Calculated with AM05 in Quantum ESPRESSO 7.5: maximum atomic spin moment and maximum gap near the Fermi level for 7 point defects in crystals that contain oxygen. Geometries come from an earlier relaxation with r2SCAN.

```json
[
  {"crystal": "BiSbO4", "crystal structure": "Cmmm", "defect": "Cl-doped, cell of 24 atoms", "max. spin moment of an atom (μB)": 0.1, "max. gap near the Fermi level (eV)": 1.08},
  {"crystal": "Y2TaNbO8", "crystal structure": "C2", "defect": "H interstitial, cell of 25 atoms", "max. spin moment of an atom (μB)": 0.3, "max. gap near the Fermi level (eV)": 3.36},
  {"crystal": "LaY2Sc3O9", "crystal structure": "Cm", "defect": "Ca-doped, cell of 30 atoms", "max. spin moment of an atom (μB)": 0.4, "max. gap near the Fermi level (eV)": 3.36},
  {"crystal": "Li2CrO4", "crystal structure": "Cmcm", "defect": "25% V", "max. spin moment of an atom (μB)": 0.2, "max. gap near the Fermi level (eV)": 2.37},
  {"crystal": "ZrHf3O8", "crystal structure": "I-42m", "defect": "V-doped, cell of 24 atoms", "max. spin moment of an atom (μB)": 0.7, "max. gap near the Fermi level (eV)": 2.29},
  {"crystal": "YNbO4", "crystal structure": "C2/c", "defect": "Y vacancy, cell of 23 atoms", "max. spin moment of an atom (μB)": 0.5, "max. gap near the Fermi level (eV)": 2.79},
  {"crystal": "YTaO4", "crystal structure": "P2/c", "defect": "12.5% N", "max. spin moment of an atom (μB)": 0.5, "max. gap near the Fermi level (eV)": 2.60}
]
```

Here maximum gap near the Fermi level says little about maximum atomic spin moment. Mean maximum gap near the Fermi level: 3.03 eV for the 4 crystals that contain yttrium, 1.91 eV for the others.